VASP calculations with LDA gave the band gap and volume per atom of the 18 crystals of space group Cmcm that contain oxygen in the table. Unlike the other columns, the mean atomic mass is fixed by the formula alone.

```json
[
  {"crystal": "FeHO2", "mean atomic mass (u)": 22, "band gap (eV)": 0.0, "volume per atom (Å³)": 7.4},
  {"crystal": "BaBiClO2", "mean atomic mass (u)": 83, "band gap (eV)": 3.2, "volume per atom (Å³)": 20.7},
  {"crystal": "VMnO4", "mean atomic mass (u)": 28, "band gap (eV)": 0.0, "volume per atom (Å³)": 10.5},
  {"crystal": "LiTa2O5", "mean atomic mass (u)": 56, "band gap (eV)": 0.0, "volume per atom (Å³)": 13.4},
  {"crystal": "BaSr2O3", "mean atomic mass (u)": 60, "band gap (eV)": 2.6, "volume per atom (Å³)": 17.1},
  {"crystal": "MnBiO4", "mean atomic mass (u)": 55, "band gap (eV)": 0.0, "volume per atom (Å³)": 11.2},
  {"crystal": "CrNiO4", "mean atomic mass (u)": 29, "band gap (eV)": 0.0, "volume per atom (Å³)": 10.5},
  {"crystal": "InAsO4", "mean atomic mass (u)": 42, "band gap (eV)": 1.6, "volume per atom (Å³)": 12.7},
  {"crystal": "La3NbO7", "mean atomic mass (u)": 57, "band gap (eV)": 2.8, "volume per atom (Å³)": 14.3},
  {"crystal": "CaSn2O5", "mean atomic mass (u)": 45, "band gap (eV)": 1.8, "volume per atom (Å³)": 14.0},
  {"crystal": "NiHO2", "mean atomic mass (u)": 23, "band gap (eV)": 0.0, "volume per atom (Å³)": 7.5},
  {"crystal": "CaHf2O5", "mean atomic mass (u)": 60, "band gap (eV)": 4.7, "volume per atom (Å³)": 13.9},
  {"crystal": "CoHO2", "mean atomic mass (u)": 23, "band gap (eV)": 0.0, "volume per atom (Å³)": 7.3},
  {"crystal": "InBiO4", "mean atomic mass (u)": 65, "band gap (eV)": 0.0, "volume per atom (Å³)": 14.7},
  {"crystal": "SrRuO3", "mean atomic mass (u)": 47, "band gap (eV)": 0.0, "volume per atom (Å³)": 11.6},
  {"crystal": "MgSn2O5", "mean atomic mass (u)": 43, "band gap (eV)": 2.1, "volume per atom (Å³)": 12.8},
  {"crystal": "LiV2O5", "mean atomic mass (u)": 24, "band gap (eV)": 0.0, "volume per atom (Å³)": 11.8},
  {"crystal": "CaCo2O4", "mean atomic mass (u)": 32, "band gap (eV)": 0.0, "volume per atom (Å³)": 9.1}
]
```

Crystals with a higher mean atomic mass tend to have a larger volume per atom. An exception: MnBiO4 has a higher mean atomic mass than InAsO4 (55 u against 42 u), yet its volume per atom is smaller (11.2 Å³ against 12.7 Å³). Of all entries, BaBiClO2 reaches the largest volume per atom, 20.7 Å³, while CoHO2 has the smallest volume per atom, 7.3 Å³. Compared with measurement, LDA volumes are usually a little too small and LDA densities a little too high.